The 11 crystals with the zinc-blende structure in the table are listed with their lattice parameter a, maximum zone-centre phonon frequency without LO shift and Fermi velocity. These were obtained from calculations with PBEsol in Quantum ESPRESSO 7.5. The mean atomic mass is not a calculated result. It follows from the formula.

```json
[
  {"crystal": "FeN", "a (Å)": 4.173, "mean atomic mass (u)": 35, "max. phonon at Γ, no LO shift (cm⁻¹)": 649.7, "mean Fermi velocity (×10⁵ m/s)": 3.72},
  {"crystal": "TaC", "a (Å)": 4.790, "mean atomic mass (u)": 96, "max. phonon at Γ, no LO shift (cm⁻¹)": 641.2, "mean Fermi velocity (×10⁵ m/s)": 6.96},
  {"crystal": "RuN", "a (Å)": 4.497, "mean atomic mass (u)": 58, "max. phonon at Γ, no LO shift (cm⁻¹)": 567.0, "mean Fermi velocity (×10⁵ m/s)": 4.51},
  {"crystal": "TiN", "a (Å)": 4.550, "mean atomic mass (u)": 31, "max. phonon at Γ, no LO shift (cm⁻¹)": 565.6, "mean Fermi velocity (×10⁵ m/s)": 5.10},
  {"crystal": "HfN", "a (Å)": 4.867, "mean atomic mass (u)": 96, "max. phonon at Γ, no LO shift (cm⁻¹)": 512.5, "mean Fermi velocity (×10⁵ m/s)": 7.45},
  {"crystal": "MnN", "a (Å)": 4.204, "mean atomic mass (u)": 34, "max. phonon at Γ, no LO shift (cm⁻¹)": 509.6, "mean Fermi velocity (×10⁵ m/s)": 1.38},
  {"crystal": "CuO", "a (Å)": 4.453, "mean atomic mass (u)": 40, "max. phonon at Γ, no LO shift (cm⁻¹)": 329.0, "mean Fermi velocity (×10⁵ m/s)": 2.85},
  {"crystal": "NbGe", "a (Å)": 5.776, "mean atomic mass (u)": 83, "max. phonon at Γ, no LO shift (cm⁻¹)": 259.8, "mean Fermi velocity (×10⁵ m/s)": 3.10},
  {"crystal": "GePb", "a (Å)": 6.320, "mean atomic mass (u)": 140, "max. phonon at Γ, no LO shift (cm⁻¹)": 178.5, "mean Fermi velocity (×10⁵ m/s)": 8.32},
  {"crystal": "AgSe", "a (Å)": 5.834, "mean atomic mass (u)": 93, "max. phonon at Γ, no LO shift (cm⁻¹)": 167.0, "mean Fermi velocity (×10⁵ m/s)": 5.26},
  {"crystal": "AgTe", "a (Å)": 6.205, "mean atomic mass (u)": 118, "max. phonon at Γ, no LO shift (cm⁻¹)": 149.1, "mean Fermi velocity (×10⁵ m/s)": 5.98}
]
```

Crystals with a higher mean atomic mass mostly have a higher Fermi velocity as well. Compare CuO with TiN: the mean atomic mass is 40 u and 31 u, so CuO has the higher mean atomic mass. The Fermi velocity of CuO (2.85 ×10⁵ m/s) is nevertheless lower than that of TiN (5.10 ×10⁵ m/s). Highest value of Fermi velocity: GePb, 8.32 ×10⁵ m/s. Lowest value: MnN, 1.38 ×10⁵ m/s.